The numbers below are calculated, not measured: volume per atom, density and lattice parameter c for 12 crystals of space group P-3m1 that contain tellurium, obtained with WC in SIESTA 5.4.2. The mean atomic mass column needs no calculation at all, since the formula fixes it. Keep in mind that calculations like these do not tell you whether all of these crystals can be made. Some of them exist only on paper.

\begin{tabular}{lrrrr}
\hline
crystal & volume per atom (Å³) & density (g/cm³) & c (Å) & mean atomic mass (u) \\
\hline
CdPb2Te3 & 31.51 & 7.989 & 10.905 & 152 \\
HgPb2Te3 & 31.51 & 8.763 & 10.881 & 166 \\
Sn3Te2S & 28.98 & 6.145 & 10.577 & 107 \\
Sn3TeSe2 & 28.47 & 6.238 & 10.560 & 107 \\
Cd3Te2S & 24.70 & 6.998 & 10.175 & 104 \\
Cd3TeSe2 & 23.63 & 7.295 & 10.030 & 104 \\
Zn3Te2S & 20.74 & 6.451 & 9.717 & 81 \\
Zn3TeSe2 & 19.61 & 6.798 & 9.481 & 80 \\
RbLiCu2Te2 & 23.76 & 5.529 & 8.501 & 79 \\
KLiCu2Te2 & 22.72 & 5.217 & 8.185 & 71 \\
NaLiCu2Te2 & 20.65 & 5.525 & 7.594 & 69 \\
LiCu2AgTe2 & 18.99 & 7.245 & 7.074 & 83 \\
\hline
\end{tabular}

Looking down the columns, crystals with a larger lattice parameter c usually also show a larger volume per atom. Zn3Te2S and RbLiCu2Te2 go against the trend. The lattice parameter c is larger for Zn3Te2S (9.717 Å versus 8.501 Å), but the volume per atom of Zn3Te2S (20.74 Å³) is smaller than that of RbLiCu2Te2 (23.76 Å³). The largest lattice parameter c in the table belongs to CdPb2Te3 (10.905 Å). The smallest belongs to LiCu2AgTe2 (7.074 Å). Averaged over the 4 crystals that contain copper, the lattice parameter c comes to 7.838 Å, compared with 10.291 Å for the remaining ones. In NaLiCu2Te2 7.594 Å, KLiCu2Te2 8.185 Å, RbLiCu2Te2 8.501 Å, one element is replaced by heavier members of the same group, and each step gives a larger value of the lattice parameter c.